**Results for point defects in crystals that contain calcium: change in volume per atom and distance to the site's neighbours**

The following 9 point defects in crystals that contain calcium were calculated with PET-MAD-S 1.6 in UPET. The table gives their change in volume per atom and distance to the site's neighbours.

| crystal | crystal structure | defect | change in volume (%) | mean distance to neighbours (Å) |
|---|---|---|---|---|
| CaLi2 | cubic Laves | Ba-doped, cell of 24 atoms | 3.09 | 3.8010 |
| SrCaAl4Si4 | P2/m | 12.5% In | 1.82 | 2.6574 |
| Ca2LiTl | Heusler | Mg-doped, cell of 32 atoms | 1.50 | 3.4076 |
| CaNi2 | cubic Laves | Sr-doped, cell of 24 atoms | 1.28 | 3.0270 |
| RbCaF3 | cubic perovskite | Ra-doped, cell of 35 atoms | 1.23 | 3.0147 |
| CaMgHf2P4 | P4/mmm | In-doped, cell of 64 atoms | 0.37 | 2.6982 |
| CaCuSb | P6_3/mmc | Sn-doped, cell of 24 atoms | -0.73 | 2.5569 |
| CaPd2 | cubic Laves | 25% Na | -1.81 | 3.1967 |
| CaMg2 | P6_3/mmc | Zr-doped, cell of 36 atoms | -2.83 | 3.5699 |

In this set, the change in volume per atom does not follow the distance to the site's neighbours in any clear way.